Calculated effective electron mass and shear modulus of crystals that contain lithium

Below are calculated values for 12 crystals that contain lithium. The table gives the effective electron mass and shear modulus, computed with WC in SIESTA.

| crystal | structure | electron mass (mₑ) | shear modulus (GPa) |
|---|---|---|---|
| LiSbSe2 | R-3m | 0.2 | 29.45 |
| Li2HgSiSe4 | I-42m | 0.2 | 11.87 |
| LiAg2Br3 | Cmmm | 0.2 | 12.61 |
| SrLi4N2 | I4_1/amd | 0.3 | 31.64 |
| LiBeAs | P4/nmm | 0.3 | 38.95 |
| Li4AsH | I4_1/a | 0.3 | 11.97 |
| Li8SeS3 | Pm-3m | 0.4 | 29.53 |
| Li8Se3S | Pm-3m | 0.4 | 26.46 |
| CsLi3S2 | P-3m1 | 0.4 | 4.31 |
| BaLi2O2 | I4_1/amd | 0.4 | 30.25 |
| Li2LuYF8 | I-4 | 0.6 | 27.04 |
| Li2AgF3 | P6_3/mcm | 0.7 | 21.87 |

Of all crystals in the table, LiBeAs has the highest shear modulus and CsLi3S2 the lowest. The effective electron mass does not follow the shear modulus in any clear way here. LiSbSe2 and Li8SeS3 have nearly the same shear modulus, 29.45 GPa and 29.53 GPa. Their effective electron masses differ clearly, with 0.2 mₑ against 0.4 mₑ.